Crystals of space group R3m compared by band gaps

Using FLEUR MaX-R8.1 with WC, we calculated the band gaps of 8 crystals of space group R3m. Here are the numbers. The crystal structures used here had been relaxed beforehand with PBEsol. The mean atomic mass in the table comes straight from the formula, not from the calculations.

```
crystal     mean atomic mass (u)  band gap (eV)
TiWN                       81.90            0.0
Zr2Hf2CN3                  74.18            0.0
FeCoNi2                    58.04            0.0
TiWC                       81.24            0.0
AlBP2                      24.93            0.4
Li2ZnCdP2                  42.27            0.9
Si3GeSn2N8                 36.17            1.5
SiC                        20.05            1.8
```

As a rule of thumb for this table, the higher the mean atomic mass, the smaller the band gap, although the trend is not strict. One exception is Li2ZnCdP2 compared with AlBP2: Li2ZnCdP2 has the higher mean atomic mass of the two (42.27 u against 24.93 u), yet its band gap is larger (0.9 eV against 0.4 eV).